Calculated outward shift of the neighbours and maximum shift of a host atom for point defects in crystals that contain oxygen

Listed below are outward shift of the neighbours and maximum shift of a host atom of 11 point defects in crystals that contain oxygen. All values were calculated with PBE using VASP.

| crystal | crystal structure | defect | mean outward shift of neighbours (Å) | max. shift of a host atom (Å) |
|---|---|---|---|---|
| MgZnGa4O8 | F-43m | O vacancy (next to 3 Ga and 1 Mg), cell of 27 atoms | -0.047 | 0.1 |
| ZrHf3O8 | P1 | Hf vacancy (site 1 of 3), cell of 23 atoms | 0.260 | 0.9 |
| Ta2VO6 | P4_2/mnm | Ta-on-V antisite, cell of 36 atoms | -0.052 | 0.1 |
| Zr3HfO8 | Amm2 | Hf-on-Zr antisite (site 2 of 2), cell of 24 atoms | -0.018 | 0.0 |
| TaNbO5 | Pm | Nb vacancy, cell of 27 atoms | 0.329 | 1.4 |
| CoPdO2 | R-3m | Pd-on-Co antisite, cell of 28 atoms | 0.102 | 0.1 |
| MgV2O6 | C2/m | Mg-on-V antisite, cell of 27 atoms | 0.164 | 0.3 |
| Zn2GeSnO6 | R3 | Sn-on-Ge antisite, cell of 40 atoms | 0.115 | 0.1 |
| MgZnO2 | P3m1 | Zn vacancy (site 2 of 2), cell of 31 atoms | 0.200 | 0.3 |
| Mg3ZnO4 | P4/mmm | O vacancy (site 3 of 3), +1.6% biaxial strain in the (001) plane, cell of 31 atoms | -0.026 | 0.3 |
| Tl2O3 | R-3c | Tl vacancy, cell of 29 atoms | 0.225 | 0.3 |

Where the maximum shift of a host atom is larger, the outward shift of the neighbours is mostly larger too. The tendency fails for the O vacancy in Mg3ZnO4 and the Sn-on-Ge antisite in Zn2GeSnO6: maximum shift of a host atom 0.3 Å against 0.1 Å, outward shift of the neighbours -0.026 Å against 0.115 Å. The crystal with the larger maximum shift of a host atom, the O vacancy in Mg3ZnO4, has the smaller outward shift of the neighbours. The outward shift of the neighbours is largest for the Nb vacancy in TaNbO5 and smallest for the Ta-on-V antisite in Ta2VO6.